Point defects in crystals that contain oxygen: distance to the site's neighbours, gap between filled and empty levels and change in volume per atom

This report covers 11 point defects in crystals that contain oxygen. Their distance to the site's neighbours, gap between filled and empty levels and change in volume per atom were obtained from PBEsol calculations carried out with the unnamed plane-wave code.

| crystal | crystal structure | defect | mean distance to neighbours (Å) | gap between filled and empty levels (eV) | change in volume (%) |
|---|---|---|---|---|---|
| Zr3TiO8 | P-43m | Hf-doped, cell of 48 atoms | 1.99 | 3.479 | 0.7 |
| MgWO4 | P2/c | Cu-doped, cell of 24 atoms | 2.08 | 0.000 | -0.6 |
| LaAlO3 | R-3c | Ga-doped, cell of 40 atoms | 1.96 | 4.044 | 1.1 |
| SiO2 | P3_221 | H-doped, cell of 27 atoms | 1.86 | 1.274 | 4.2 |
| YNbO4 | P2/c | Ca-doped, cell of 24 atoms | 2.41 | 0.000 | 0.9 |
| La2O3 | P-3m1 | F-doped, cell of 30 atoms | 2.47 | 0.000 | 0.4 |
| In2Ge2O7 | C2/m | 10% Si | 1.64 | 2.097 | -1.3 |
| CuScO2 | P6_3/mmc | P-doped, cell of 32 atoms | 1.97 | 0.000 | 3.6 |
| CaAl2O4 | P2_1/m | Na-doped, cell of 28 atoms | 2.48 | 0.000 | 0.2 |
| BaMg2P2O8 | R-3 | 12.5% As | 1.70 | 4.824 | 1.0 |
| GeO2 | P3_121 | 2.08% Se | 2.29 | 1.892 | 2.4 |

Most crystals with a larger distance to the site's neighbours show a smaller gap between filled and empty levels, but this holds as a tendency rather than a rule. The tendency does not hold for Hf-doped Zr3TiO8 and H-doped SiO2. The distance to the site's neighbours of Hf-doped Zr3TiO8 is larger, 1.99 Å compared with 1.86 Å, but its gap between filled and empty levels, 3.479 eV, is larger than that of H-doped SiO2, 1.274 eV.

The distance to the site's neighbours spans the range from 1.64 Å for In2Ge2O7 with 10% Si to 2.48 Å for Na-doped CaAl2O4. Ga-doped LaAlO3 and P-doped CuScO2 have almost the same distance to the site's neighbours, 1.96 Å and 1.97 Å, but their gap between filled and empty levels differs clearly, 4.044 eV against 0.000 eV.